## Calculated maximum gap near the Fermi level and distance to the site's neighbours for point defects in crystals that contain zinc

The table lists 9 point defects in crystals that contain zinc with their maximum gap near the Fermi level and distance to the site's neighbours, calculated with PBE in SIESTA.

| crystal | crystal structure | defect | max. gap near the Fermi level (eV) | mean distance to neighbours (Å) |
|---|---|---|---|---|
| MgZnO2 | P3m1 | 4.17% N | 1.2 | 2.0092 |
| ZnIn2O4 | spinel | 25% Ge | 0.7 | 2.0781 |
| Zn6CdO7 | C2/m | 7.14% N | 0.3 | 2.2013 |
| Zn3P2S8 | P-4n2 | Li-doped, cell of 26 atoms | 2.4 | 2.3882 |
| ZnS | R3m | Se-doped, cell of 32 atoms | 2.1 | 2.4681 |
| MgZnSe2 | P6_3mc | 25% Cu | 0.9 | 2.4703 |
| Zn3CdSeS3 | P3m1 | Mg-doped, +3% biaxial strain in the (0001) plane, cell of 32 atoms | 1.5 | 2.4911 |
| HfZnCu2S4 | I-4 | Ag-doped, cell of 32 atoms | 1.4 | 2.5304 |
| Zn2SeS | P-4m2 | Sb-doped, +3% biaxial strain in the (001) plane, cell of 32 atoms | 1.0 | 2.6095 |

Sorting the crystals by maximum gap near the Fermi level gives no clear pattern in their distance to the site's neighbours.